### Calculated band gap and electron affinity of films that contain aluminium

For each of 13 films that contain aluminium the table gives band gap and electron affinity from PBE+D4 calculations run in CP2K. All crystal structures had been relaxed with PBEsol before these calculations.

\begin{tabular}{lrrrr}
\hline
crystal & crystal structure & film & band gap (eV) & electron affinity (eV) \\
\hline
Al3Ga2SbAs4(11-20) & R3m & 6.1 Å & 0.2 & 4.955 \\
AlGa3Sb4(010) & Cm & 10.8 Å & 0.5 & 4.047 \\
AlSb(110) & zinc blende & 13.1 Å & 0.7 & 4.277 \\
Al2In3As4N(010) & R3m & 8.1 Å & 0.8 & 4.360 \\
AlGa4As5(100) & I-4 & 9.0 Å & 0.8 & 4.046 \\
InAlN2(11-20) & P3m1 & 8.3 Å & 1.1 & 4.244 \\
AlCuTe2(110) & I-42d & 4.2 Å & 1.8 & 3.664 \\
GaAl3N4(11-20) & P3m1 & 4.7 Å & 1.9 & 3.578 \\
Al2InAs2P(010) & Cm & 4.1 Å & 1.9 & 3.575 \\
Al5As3P2(100) & Imm2 & 4.0 Å & 2.1 & 3.852 \\
AlBiO3(11-20) & R3c & 8.0 Å & 2.1 & 3.616 \\
GaAlN2(11-20) & P3m1 & 7.9 Å & 2.2 & 3.502 \\
AlN(001) & rock salt & 22.2 Å & 3.5 & 1.238 \\
\hline
\end{tabular}

Crystals with a larger electron affinity tend to have a smaller band gap. Not every pair fits. Although the electron affinity of Al2In3As4N(010) is larger than that of AlGa3Sb4(010) (4.360 eV, 4.047 eV), its band gap, 0.8 eV, is larger than the 0.5 eV of AlGa3Sb4(010).

A further exception is Al5As3P2(100) compared with GaAl3N4(11-20). The electron affinity of Al5As3P2(100) (3.852 eV) is larger than that of GaAl3N4(11-20) (3.578 eV), but its band gap (2.1 eV) is larger than that of GaAl3N4(11-20) (1.9 eV). Crystals that contain antimony (3 in the table) average 0.5 eV in band gap, while the others average 1.8 eV.